# Crystals with the rutile structure that contain hydrogen: mean nearest-neighbour distance and lattice parameter c

I calculated the mean nearest-neighbour distance and lattice parameter c of 9 crystals with the rutile structure that contain hydrogen with PBEsol, running Quantum ESPRESSO, and set out the values in the table below.

| crystal | mean nearest-neighbour distance (Å) | c (Å) |
|---|---|---|
| LaH2 | 2.2334 | 4.12 |
| CaH2 | 2.2172 | 3.65 |
| PbH2 | 2.2123 | 3.77 |
| CdH2 | 1.9657 | 3.08 |
| MgH2 | 1.9253 | 3.01 |
| ZnH2 | 1.8098 | 2.70 |
| TiH2 | 1.7934 | 3.13 |
| HgH2 | 1.6687 | 3.34 |
| BeH2 | 1.5657 | 2.30 |

Looking down the table, I see that the crystals with a larger mean nearest-neighbour distance mostly show a larger lattice parameter c too. I note an exception in MgH2 and HgH2. Although MgH2 has a larger mean nearest-neighbour distance (1.9253 Å) than HgH2 (1.6687 Å), its lattice parameter c of 3.01 Å is smaller than the 3.34 Å found for HgH2. Going down the group in the series BeH2 1.5657 Å, MgH2 1.9253 Å, CaH2 2.2172 Å, I find that the mean nearest-neighbour distance increases at every step.